Computed change in volume per atom and substitution energy for sulfur-doped crystals

We worked through 8 sulfur-doped crystals in VASP, computing the change in volume per atom and substitution energy of each with PBEsol, and the results went into the table below.

```
crystal,crystal structure,defect,change in volume (%),substitution energy (eV)
MgTe,wurtzite,"S-doped, cell of 36 atoms",-2.2,-0.951
MgSnN2,R3m,"S-doped, cell of 28 atoms",4.1,-0.793
TaCd2SbAs4,Pmm2,"S-doped, cell of 32 atoms",-2.1,-0.649
Ga3Sb2As,P3m1,"S-doped, cell of 24 atoms",-1.7,-0.202
Cs2AgSbCl6,Fm-3m,"S-doped, cell of 30 atoms",-1.8,1.788
W2C,P-31m,"S-doped, cell of 27 atoms",3.0,2.506
NaF,rock salt,"S-doped, cell of 32 atoms",6.5,6.502
BN,wurtzite,"S-doped, cell of 36 atoms",4.2,8.291
```

Crystals whose substitution energy was higher usually had a change in volume per atom that was larger as well, with some exceptions. S-doped Cs2AgSbCl6 and S-doped MgSnN2 were among the cases that broke the trend. With 1.788 eV, S-doped Cs2AgSbCl6 had a substitution energy that was higher than the −0.793 eV of S-doped MgSnN2, and still its change in volume per atom of −1.8 % was smaller than the 4.1 % of S-doped MgSnN2. The highest substitution energy in the table belonged to S-doped BN (8.291 eV), and the lowest substitution energy belonged to S-doped MgTe (−0.951 eV).